The table below collects the volume per atom, elastic constant C12, Poisson's ratio and transverse speed of sound of 16 crystals of space group P4/mmm that contain silver, all of them calculated with PET-OMat-S in UPET 0.3.1.

| crystal | volume per atom (Å³) | C12 (GPa) | Poisson's ratio | transverse speed of sound (km/s) |
|---|---|---|---|---|
| K2FeAgH6 | 12.325 | 21.6 | 0.1957 | 2.76 |
| In4NiAg | 22.493 | 36.5 | 0.2924 | 1.82 |
| TiAgIr2 | 15.198 | 148.6 | 0.2930 | 2.65 |
| Mn2ZnAg | 15.118 | 45.6 | 0.2939 | 2.29 |
| TiGa2Ag | 16.355 | 76.2 | 0.2939 | 2.56 |
| Li2AgN | 16.030 | 7.6 | 0.2962 | 2.54 |
| Mg2CoAg | 16.086 | 59.1 | 0.3017 | 2.48 |
| TaCo2Ag | 13.656 | 126.0 | 0.3023 | 2.73 |
| In4AgAu | 25.221 | 31.7 | 0.3321 | 1.44 |
| CoCu2Ag | 13.131 | 78.5 | 0.3456 | 2.21 |
| NiAg | 14.113 | 77.2 | 0.3456 | 2.15 |
| CuAg2Rh | 15.305 | 93.5 | 0.3577 | 1.98 |
| NiAg2Ru | 14.962 | 85.2 | 0.3633 | 1.96 |
| TiAlAg2 | 16.940 | 78.2 | 0.3656 | 2.06 |
| BaGa4Ag3 | 22.845 | 26.9 | 0.3689 | 1.46 |
| Al9CuAg2 | 16.282 | 64.7 | 0.4562 | 1.26 |

Among these crystals the Poisson's ratio is highest for Al9CuAg2, at 0.4562, and lowest for K2FeAgH6, at 0.1957. A tendency can be seen between the two properties, in that a higher Poisson's ratio usually comes with a lower transverse speed of sound. The tendency does not hold everywhere. Compared with In4NiAg, TaCo2Ag has the higher Poisson's ratio (0.3023 against 0.2924) but a transverse speed of sound that is higher, 2.73 km/s against 1.82 km/s. In4NiAg and TiAgIr2 have nearly the same Poisson's ratio, 0.2924 and 0.2930, but their transverse speeds of sound differ clearly, at 1.82 km/s and 2.65 km/s. Grouping the crystals shows a mean Poisson's ratio of 0.3865 for the 3 that contain copper, set against 0.3111 for all the others.